This table holds 10 point defects in crystals that contain zinc. Each row gives the gap between filled and empty levels, defect formation energy and maximum shift of a host atom, calculated with PBEsol in VASP 6.6.1.

| crystal | crystal structure | defect | gap between filled and empty levels (eV) | defect formation energy (eV) | max. shift of a host atom (Å) |
|---|---|---|---|---|---|
| MgZn2CdS4 | Amm2 | S vacancy (next to 2 Mg and 2 Zn), cell of 31 atoms | 1.75 | 4.0 | 0.381 |
| Zn2Hg2SeS3 | P3m1 | S vacancy (next to 1 Hg and 3 Zn), cell of 31 atoms | 0.11 | 2.2 | 1.577 |
| ZnWO4 | P2/c | F interstitial, cell of 25 atoms | 0.92 | 1.3 | 0.724 |
| Mg3Zn5O8 | Pm | O vacancy (site 3 of 8), cell of 31 atoms | 1.03 | 5.4 | 0.273 |
| ZnSiO3 | R32 | Si-on-Zn antisite, cell of 40 atoms | 1.53 | 1.8 | 0.420 |
| Mg3Zn2CdO6 | Cm | O vacancy (site 1 of 6), cell of 23 atoms | 1.01 | 4.9 | 0.228 |
| ScZnInO4 | R3m | Zn interstitial, cell of 29 atoms | 0.03 | 3.3 | 1.233 |
| Mg3ZnO4 | R-3m | H interstitial, cell of 33 atoms | 0.00 | 2.9 | 0.382 |
| ZnO | wurtzite | O interstitial, cell of 37 atoms | 0.58 | 1.8 | 0.728 |
| Mg4ZnCdO6 | P2/m | Mg vacancy (site 2 of 2), cell of 23 atoms | 0.00 | 7.6 | 0.240 |

The F interstitial in ZnWO4 shows the lowest defect formation energy, 1.3 eV. The Mg vacancy in Mg4ZnCdO6 shows the highest, 7.6 eV. As a rule, a higher defect formation energy comes with a smaller maximum shift of a host atom. The rule is a tendency, not a law. The F interstitial in ZnWO4 has a defect formation energy of 1.3 eV and a maximum shift of a host atom of 0.724 Å. The S vacancy in Zn2Hg2SeS3 has a higher defect formation energy, 2.2 eV. Its maximum shift of a host atom, 1.577 Å, is nonetheless larger. This pair goes against the trend. The mean defect formation energy is 5.0 eV for the 5 crystals that contain magnesium and 2.1 eV for all others.

The defects have no charge, and their energies assume exchange of atoms with the pure elements.